Effective hole mass and mean nearest-neighbour distance of crystals that contain magnesium

For 9 crystals that contain magnesium, the effective hole mass and mean nearest-neighbour distance were calculated with r2SCAN+D3(BJ) using GPAW. The results are collected in the following table.

| crystal | structure | hole mass (mₑ) | mean nearest-neighbour distance (Å) |
|---|---|---|---|
| MgH2O2 | P-3m1 | 1.355 | 1.1873 |
| MgBe7C4 | P-43m | 0.342 | 1.9150 |
| MgSn3O4 | I4mm | 1.453 | 2.0718 |
| MgBeC | half-Heusler | 0.405 | 2.1231 |
| Mg2C | antifluorite | 0.392 | 2.3353 |
| MgCd3Se2S2 | Cmm2 | 0.427 | 2.5126 |
| CaMg2As2 | P-3m1 | 0.287 | 2.7136 |
| Mg2Si | antifluorite | 0.264 | 2.7288 |
| CaMg2Bi2 | P-3m1 | 0.158 | 2.9795 |

Among the entries, CaMg2Bi2 has the largest mean nearest-neighbour distance, at 2.9795 Å, and MgH2O2 has the smallest mean nearest-neighbour distance, at 1.1873 Å. As a rule, though not without exceptions, a larger effective hole mass is accompanied by a smaller mean nearest-neighbour distance. The trend does not hold for all pairs. The effective hole mass of MgCd3Se2S2 is larger than that of MgBe7C4 (0.427 mₑ against 0.342 mₑ), but its mean nearest-neighbour distance is larger (2.5126 Å against 1.9150 Å).